## Computed formation energy, density and mean nearest-neighbour distance for crystals that contain selenium

This table gives the formation energy, density and mean nearest-neighbour distance of 9 crystals that contain selenium. All values were calculated with LDA using SIESTA.

| crystal | structure | formation energy (eV/atom) | density (g/cm³) | mean nearest-neighbour distance (Å) |
|---|---|---|---|---|
| Ge5Se3S2 | R-3m | -0.365 | 5.4 | 2.7328 |
| GaInTeSe | P-3m1 | -0.356 | 5.6 | 2.6183 |
| GeSn3Se8 | P-3m1 | -0.301 | 6.1 | 2.6639 |
| HfSnSe2S2 | Cm | -0.970 | 6.2 | 2.5656 |
| BeCd2HgSe4 | Pmm2 | -0.454 | 6.4 | 2.4213 |
| BiSbTe2Se | Pm | -0.217 | 7.3 | 2.9721 |
| SnPbSe2 | Amm2 | -0.509 | 7.7 | 2.7976 |
| ZnPb5Se2S4 | Amm2 | -0.491 | 7.8 | 2.6967 |
| GePbSeC | P3m1 | 0.390 | 8.0 | 2.1994 |

In this table I see no clear relation between the density and the mean nearest-neighbour distance.